The values below are calculated, not measured. They give the Young's modulus, volume per atom and density of 17 crystals of space group Pm, from PET-MAD-S 1.6 runs in UPET.

| crystal | Young's modulus (GPa) | volume per atom (Å³) | density (g/cm³) |
|---|---|---|---|
| Mg3Zn5Te8 | 48.11 | 30.4 | 4.86 |
| Mg6TeSe3S2 | 48.03 | 26.2 | 3.04 |
| MgHg3SeS3 | 40.03 | 26.1 | 6.36 |
| AlGa7Sb4As4 | 86.98 | 25.8 | 5.23 |
| Ag6AsPSe8 | 33.46 | 24.7 | 5.81 |
| Al4In2As5P | 88.66 | 24.2 | 4.25 |
| Si3Ge4Pb | 90.97 | 23.8 | 5.07 |
| Ga10SbAs2P7 | 110.76 | 21.5 | 4.58 |
| Al2Ga3In2BP8 | 120.95 | 20.4 | 3.83 |
| GaIn3As2N2 | 101.45 | 19.9 | 6.16 |
| CuAg5Bi2 | 34.48 | 19.9 | 10.64 |
| In3Tl5C6 | 104.00 | 18.5 | 9.23 |
| Zr3HfSi4 | 220.00 | 17.5 | 6.69 |
| ZrHfTi2Si2Ge2 | 197.54 | 16.7 | 7.06 |
| GaAs2N3 | 72.43 | 14.1 | 5.12 |
| TiVW2C2 | 276.57 | 12.1 | 11.26 |
| YSc3Al2N6 | 234.87 | 11.6 | 4.33 |

TiVW2C2 has the highest Young's modulus in the table, 276.57 GPa. Ag6AsPSe8 has the lowest, 33.46 GPa. As a rule, the Young's modulus is lower where the volume per atom is larger. The rule does not always hold. GaAs2N3 and Ga10SbAs2P7 are a counterexample. With 21.5 Å³ against 14.1 Å³, Ga10SbAs2P7 has the larger volume per atom. But its Young's modulus is higher: 110.76 GPa, against 72.43 GPa for GaAs2N3. A further case does not fit either. For AlGa7Sb4As4 the volume per atom is 25.8 Å³, and for CuAg5Bi2 it is 19.9 Å³. The volume per atom of AlGa7Sb4As4 is therefore larger. Its Young's modulus, however, is higher: 86.98 GPa for AlGa7Sb4As4 and 34.48 GPa for CuAg5Bi2. The mean Young's modulus is 40.51 GPa for the 3 crystals that contain selenium, and 127.70 GPa for the rest.